The following table gathers calculated density and mean nearest-neighbour distance for 12 crystals with the fcc structure. The calculations were performed in SIESTA 5.4.2 at the PW91 level.

```
crystal,density (g/cm³),mean nearest-neighbour distance (Å)
Ta,15.939,2.987
Ag,9.912,2.946
Al,2.704,2.862
W,18.428,2.861
Mo,9.891,2.835
Pt,20.680,2.809
Pd,11.564,2.785
Ir,21.919,2.741
Rh,12.083,2.714
Cu,8.943,2.555
Co,8.995,2.487
Ni,9.049,2.479
```

The mean nearest-neighbour distance ranges from 2.479 Å for Ni to 2.987 Å for Ta. One looks in vain here for a systematic link between the density and the mean nearest-neighbour distance.

The densities given here are likely to be slightly low, since PW91 usually yields volumes a little larger than measured.